Calculated gap between filled and empty levels and distance to the site's neighbours of nitrogen-doped crystals that contain oxygen

The table lists the gap between filled and empty levels and distance to the site's neighbours of 14 nitrogen-doped crystals that contain oxygen. All values were calculated with PBE in Quantum ESPRESSO.

```
crystal    crystal structure                                                              defect  gap between filled and empty levels (eV)  mean distance to neighbours (Å)
Zn4SO3                 P-43m                                           N-doped, cell of 32 atoms                                      0.00                             1.98
MgZnO2                  R-3m                                           N-doped, cell of 28 atoms                                      0.00                             2.14
Li2PdP2O7               Imma                                           N-doped, cell of 24 atoms                                      0.00                             1.60
Ag2O                   Pn-3m                                           N-doped, cell of 24 atoms                                      0.00                             2.02
LaHO                  P4/nmm                                           N-doped, cell of 24 atoms                                      0.00                             2.47
SrGePbO4          P2_12_12_1                                           N-doped, cell of 28 atoms                                      0.23                             1.86
Zr3HfO8                 Pmm2                                           N-doped, cell of 24 atoms                                      0.40                             2.09
LaYTa2O8                  P2                                           N-doped, cell of 24 atoms                                      0.57                             1.96
Nb2O5                   C2/c                                           N-doped, cell of 28 atoms                                      0.59                             1.91
HfO2                  P2_1/c                                           N-doped, cell of 24 atoms                                      0.65                             2.13
HfTiSi2O8              I-4m2                                           N-doped, cell of 36 atoms                                      0.67                             1.73
SiO2                P4_2/mnm  N-doped, −3.6% biaxial strain in the (001) plane, cell of 24 atoms                                      0.80                             1.79
BaTiO3                  Amm2                                           N-doped, cell of 30 atoms                                      0.84                             2.03
SiSn3O8                  R-3                                           N-doped, cell of 24 atoms                                      1.00                             2.05
```

The gap between filled and empty levels and the distance to the site's neighbours show no clear relation in this table. In the table, 3 crystals contain silicon. Their mean gap between filled and empty levels is 0.82 eV, compared with 0.30 eV for the rest.